## Computed densities of states near the Fermi level for crystals of two elements

The table below holds the densities of states near the Fermi level of 14 crystals of two elements, obtained from TPSS calculations performed in VASP 6.6.1. Prior relaxation of the structures used PBEsol. Mean atomic masses follow from the composition and are not outputs of the calculations.

| crystal | mean atomic mass (u) | DOS within 0.2 eV of the Fermi level (states/eV per atom) |
|---|---|---|
| LaCu5 (P6/mmm) | 76.1 | 0.662 |
| Al4Cu (Ccce) | 34.3 | 0.346 |
| IrRu5 (P-6m2) | 116.3 | 0.812 |
| W3Mo2 (C2/m) | 148.7 | 0.486 |
| Nb7Mo (Pm-3) | 93.3 | 1.336 |
| IrMo (Pmma) | 144.1 | 0.667 |
| NbN (wurtzite) | 53.5 | 0.277 |
| W2N (I4_1/amd) | 127.2 | 0.556 |
| Ta2N (I4_1/amd) | 125.3 | 0.389 |
| GdNi5 (P6/mmm) | 75.1 | 0.954 |
| Mn2Cu3 (C2/m) | 60.1 | 0.678 |
| ZrIr3 (Cu3Au type) | 167.0 | 0.664 |
| WMo2 (Fmmm) | 125.2 | 0.559 |
| VSe (NiAs type) | 65.0 | 0.591 |

With 1.336 states/eV per atom, Nb7Mo shows the highest density of states near the Fermi level. NbN shows the lowest, with 0.277 states/eV per atom. The mean atomic mass and the density of states near the Fermi level show no clear relation in this table. The 3 crystals that contain nitrogen have a mean density of states near the Fermi level of 0.407 states/eV per atom, the others one of 0.705 states/eV per atom.